The following table holds 17 germanium vacancies. For each of them the outward shift of the neighbours, defect formation energy and maximum shift of a host atom were calculated with PET-OMat-S, and the program used was UPET.

```
crystal     crystal structure                                                defect  mean outward shift of neighbours (Å)  defect formation energy (eV)  max. shift of a host atom (Å)
Si3Ge7                   Imm2            Ge vacancy (site 2 of 4), cell of 29 atoms                                -0.586                           2.5                          2.098
GePb              zinc blende                          Ge vacancy, cell of 31 atoms                                -0.461                           1.0                          0.461
SiGe5                   I-4m2            Ge vacancy (site 3 of 3), cell of 29 atoms                                -0.325                           2.9                          0.442
SiGe                       Cm            Ge vacancy (site 5 of 6), cell of 35 atoms                                -0.312                           3.1                          0.425
SiGe6Sn5                 P31m            Ge vacancy (site 3 of 3), cell of 35 atoms                                -0.295                           2.0                          0.501
Si7Ge7Sn2                  C2            Ge vacancy (site 4 of 4), cell of 31 atoms                                -0.292                           2.3                          0.702
SiGe4Sn3                 P3m1  Ge vacancy (next to 3 Ge and 1 Si), cell of 31 atoms                                -0.291                           2.1                          0.352
Si7Ge5                     R3            Ge vacancy (site 2 of 5), cell of 23 atoms                                -0.269                           3.3                          0.302
SiGe2                    P3m1            Ge vacancy (site 7 of 8), cell of 35 atoms                                -0.237                           3.3                          0.358
Si5Ge7                   P3m1            Ge vacancy (site 4 of 7), cell of 47 atoms                                -0.164                           2.6                          0.165
ScFeGe                  P-62m  Ge vacancy (next to 6 Fe and 3 Sc), cell of 26 atoms                                -0.133                           2.6                          0.412
GeO2                 P4_2/mnm                          Ge vacancy, cell of 23 atoms                                 0.073                          11.0                          0.100
GeSb2Te3Se                  –                   Ge vacancy, sheet, cell of 27 atoms                                 0.076                           1.0                          0.531
Si3Ge3N8                 R-3m            Ge vacancy (4-fold site), cell of 27 atoms                                 0.143                           7.7                          0.177
Si2Ge3SnN8                R3m                          Ge vacancy, cell of 27 atoms                                 0.150                           6.7                          0.220
ZrHfGe2O8                 I-4            Ge vacancy (site 1 of 2), cell of 23 atoms                                 0.161                          10.4                          0.172
GeSiC2                    R3m                          Ge vacancy, cell of 27 atoms                                 0.169                           4.7                          0.172
```

The maximum shift of a host atom and the defect formation energy tend to move in opposite directions: crystals with a larger maximum shift of a host atom usually have a lower defect formation energy. The Ge vacancy in Si3Ge7 and the Ge vacancy in GePb go against the tendency. Although the maximum shift of a host atom of the Ge vacancy in Si3Ge7 is larger (2.098 Å versus 0.461 Å), its defect formation energy is higher than that of the Ge vacancy in GePb (2.5 eV versus 1.0 eV). The defects are neutral, and their energies refer to atoms exchanged with the pure elements.